**Comparing transverse speed of sound, maximum zone-centre phonon frequency without LO shift, elastic constant C44 and elastic constant C12 across crystals of space group R3m**

We calculated the transverse speed of sound, maximum zone-centre phonon frequency without LO shift, elastic constant C44 and elastic constant C12 of 12 crystals of space group R3m with SevenNet-0+D3(BJ). The calculations were run in SevenNet. The results are in the table.

```
crystal	transverse speed of sound (km/s)	max. phonon at Γ, no LO shift (cm⁻¹)	C44 (GPa)	C12 (GPa)
MnCdSe2	1.434	219.83	9.39	46
Mg2Zn3Cd2Te7	1.509	276.10	9.82	35
InCdAsTe	1.413	192.74	9.98	33
Sc2Sb2Te5Se	1.491	219.13	10.75	27
AlGaIn2Sb4	1.539	282.97	12.28	36
Mg2Zn3Cd2Se7	1.796	298.22	13.18	42
Al4GaSb2P3	2.457	442.66	15.17	50
Mg2Zn3Cd2S7	2.392	347.96	18.39	48
AlGa4As5	2.369	310.52	24.77	48
AlGa4As4P	2.456	346.68	25.73	50
AlGa4N5	4.046	739.19	77.80	132
Si6GeC7	5.738	855.23	105.12	157
```

Crystals with a higher transverse speed of sound mostly have a higher maximum zone-centre phonon frequency without LO shift as well. This is a trend, not a strict rule. Sc2Sb2Te5Se and MnCdSe2 go against this trend. The transverse speed of sound of Sc2Sb2Te5Se is higher (1.491 km/s against 1.434 km/s). But its maximum zone-centre phonon frequency without LO shift is lower (219.13 cm⁻¹ against 219.83 cm⁻¹). The 3 crystals that contain tellurium have a mean maximum zone-centre phonon frequency without LO shift of 229.32 cm⁻¹. For the rest, the mean is 427.03 cm⁻¹. We cannot tell from these calculations whether every crystal here can be made. Some are only on paper.